## Net spin moment per atom, degree of spin polarisation near the Fermi level and density of states near the Fermi level of crystals of three elements

The table below lists the net spin moment per atom, degree of spin polarisation near the Fermi level and density of states near the Fermi level of 11 crystals of three elements. All values were calculated with r2SCAN+rVV10 in VASP. Before these calculations, the structures were relaxed with PBE.

```
crystal	structure	net moment per atom (μB)	degree of spin polarisation (%)	DOS within 0.2 eV of the Fermi level (states/eV per atom)
Co3Ni3Pd2	Pm	1.101	71.6	1.0
Co2NiPt	Pmmm	1.257	65.1	0.8
Ru4SiGe	P-6m2	0.426	48.2	0.9
TaFeSe4	Cmmm	0.585	43.1	0.7
LaFeO3	cubic perovskite	0.807	37.7	0.3
MnPdSb	half-Heusler	1.411	35.5	0.3
FeCoB2	Amm2	0.277	31.2	0.5
CoCu2Au	F-43m	0.506	26.2	0.4
CoAg2Pb	Heusler	0.493	16.8	0.3
CoAg2Sb	Heusler	0.506	12.2	0.2
Hf2CrN3	P-3m1	0.359	9.2	0.3
```

- On the whole, the density of states near the Fermi level increased with the degree of spin polarisation near the Fermi level, so that crystals with a higher degree of spin polarisation near the Fermi level mostly had a higher density of states near the Fermi level.
- A comparison of LaFeO3 and CoCu2Au gave a contrary result: LaFeO3 had a higher degree of spin polarisation near the Fermi level (37.7 %, against 26.2 % for CoCu2Au), but its density of states near the Fermi level was lower (0.3 states/eV per atom, against 0.4 states/eV per atom).
- The degree of spin polarisation near the Fermi level ranged from 9.2 % for Hf2CrN3 to 71.6 % for Co3Ni3Pd2.